The following table contains calculated values: the longitudinal speed of sound, shear modulus, bulk modulus and volume per atom of 12 crystals that contain palladium, obtained with PET-OMAD-S in UPET.

```
crystal,structure,longitudinal speed of sound (km/s),shear modulus (GPa),bulk modulus (GPa),volume per atom (Å³)
Be2Pd3,I4/mmm,5.41,77.3,177.41,11.7
PdPt3Si4,Pm,4.84,64.7,178.78,14.8
ZnPd,P4/mmm,4.71,58.5,152.95,13.7
Pd6Si2Ge,P-6,5.06,56.7,180.76,14.2
PdSi4,Ccce,6.41,52.2,129.04,15.0
InPd3,Cu3Au type,4.31,42.7,156.66,15.6
Pd2Pt2SiGe3,I4mm,4.26,42.1,153.34,15.3
PdSbS,P2_13,4.47,37.3,97.86,19.5
Pd2PtTe6,R-3,3.60,30.7,76.77,23.9
CaPd2Ge2,I4/mmm,4.26,29.1,91.95,18.4
LaPdPb2,P4/mmm,2.90,20.5,64.18,25.2
AgAu2PdSn16,P2,2.94,10.6,59.28,24.5
```

In general, a higher bulk modulus goes together with a higher shear modulus. Pd6Si2Ge and Be2Pd3 form an exception: with bulk modulus values of 180.76 GPa and 177.41 GPa, the shear modulus of Pd6Si2Ge (56.7 GPa) is lower than that of Be2Pd3 (77.3 GPa). Averaged over the 4 crystals that contain silicon, the bulk modulus is 160.48 GPa. For the remaining crystals the mean is 109.63 GPa.